Screening tungsten-doped crystals by distance to the site's neighbours and change in volume per atom

The table below lists the distance to the site's neighbours and change in volume per atom of 17 tungsten-doped crystals, calculated with SevenNet-l3i5 in SevenNet.

```
crystal     crystal structure                     defect  mean distance to neighbours (Å)  change in volume (%)
TaRuSb           half-Heusler  W-doped, cell of 24 atoms                             2.72                  0.39
InAs              zinc blende  W-doped, cell of 32 atoms                             2.46                 −1.38
Al2O3                    R-3c  W-doped, cell of 40 atoms                             2.12                  3.55
LuScTa2O8                  P2  W-doped, cell of 24 atoms                             2.03                  0.12
GaInO3                    R32  W-doped, cell of 40 atoms                             2.14                 −0.16
Ba2FeMoO6               Fm-3m  W-doped, cell of 40 atoms                             1.96                  0.24
HfTa2C3                 P-3m1  W-doped, cell of 24 atoms                             2.23                 −1.46
Ti3PtSi4                   Pm  W-doped, cell of 32 atoms                             2.64                 −0.23
VMoB4                    Pmmm  W-doped, cell of 24 atoms                             2.41                  1.48
TiC                 rock salt  W-doped, cell of 32 atoms                             2.18                  0.07
AlInO3                    R3c  W-doped, cell of 40 atoms                             2.17                  0.38
CoSi                    P2_13  W-doped, cell of 32 atoms                             2.64                  2.75
ZrHfN2                 P4/mmm  W-doped, cell of 32 atoms                             2.35                 −0.62
HfNbCN                    R3m  W-doped, cell of 28 atoms                             2.22                 −0.08
NaFeAs                 P4/nmm  W-doped, cell of 24 atoms                             2.74                  0.33
SrNbRu2Si2               P4mm  W-doped, cell of 24 atoms                             2.74                 −0.92
TaMoCN                   P3m1  W-doped, cell of 32 atoms                             2.25                 −0.17
```

We see no consistent pattern linking change in volume per atom to distance to the site's neighbours among these crystals. The 3 crystals that contain silicon have a mean distance to the site's neighbours of 2.67 Å, compared with 2.28 Å for the rest.